Calculated band gap and mean nearest-neighbour distance for crystals of space group P3m1 that contain sulfur

Calculated band gap and mean nearest-neighbour distance are given for 13 crystals of space group P3m1 that contain sulfur. The calculations were done with PBE in CP2K. The column of mean atomic mass comes from the formula, not from the calculations.

```
crystal       band gap (eV)  mean atomic mass (u)  mean nearest-neighbour distance (Å)
Pd2Pt2Te2SeS          0.000                 121.2                                2.704
AuSn2SbS5             0.000                  79.6                                2.673
Hg4TeSeS2             0.000                 134.1                                2.665
Cd5HgTe3S3            0.000                 103.5                                2.662
Cd4TeSeS2             0.000                  90.0                                2.646
Cd3Se2S               0.533                  87.9                                2.630
ZnSn2SeS2             1.160                  74.3                                2.579
Zn3TeSeS              0.259                  72.5                                2.463
Zn3CdSe2S2            0.699                  66.3                                2.450
AlAgS2                1.708                  49.7                                2.425
Zn4TeSeS2             0.180                  66.5                                2.419
Zn2CdS3               1.363                  56.6                                2.387
Zn3SeS2               1.375                  56.5                                2.378
```

The crystals that contain tellurium number 6. A mean band gap of 0.073 eV is found for them, against 0.977 eV for the rest. In most cases, a higher mean atomic mass goes with a smaller band gap. Exceptions may occur. One exception is Cd3Se2S compared with Zn4TeSeS2: Cd3Se2S has the higher mean atomic mass of the two (87.9 u against 66.5 u), yet its band gap is larger (0.533 eV against 0.180 eV).